## Table: density and volume per atom of crystals of space group P4/mmm that contain platinum

We look at 9 crystals of space group P4/mmm that contain platinum. Their density and volume per atom were calculated with r2SCAN. The code was the unnamed code. Mean atomic mass comes from the formula alone. No calculation is needed.

```
crystal    density (g/cm³)  volume per atom (Å³)  mean atomic mass (u)
K2PtCl4               3.38                29.165                  59.3
Al3Pt                 7.51                15.259                  69.0
Al2PtRh              10.58                13.810                  88.0
Cd4CuPt               9.39                20.869                 118.0
Pt5Si3Ge2            13.13                15.240                 120.5
FePt                 14.99                13.901                 125.5
FeNiPt2              15.49                13.527                 126.2
Mg2TaPt3             14.35                15.710                 135.8
Hf2CuPt              14.67                17.416                 153.9
```

The density ranges from 3.38 g/cm³ for K2PtCl4 to 15.49 g/cm³ for FeNiPt2. Compare mean atomic mass and density. In most cases, the crystal with the higher mean atomic mass also has the higher density.

Compare Mg2TaPt3 with FePt. Mg2TaPt3 has the higher mean atomic mass: 135.8 u against 125.5 u. Its density is lower, though: 14.35 g/cm³ against 14.99 g/cm³. Why is Mg2TaPt3 less dense than FePt? Its atoms are heavier, but they take up more room: 15.710 Å³ per atom, against 13.901 Å³. Density is mean atomic mass divided by volume per atom. The larger volume more than makes up for the higher mass.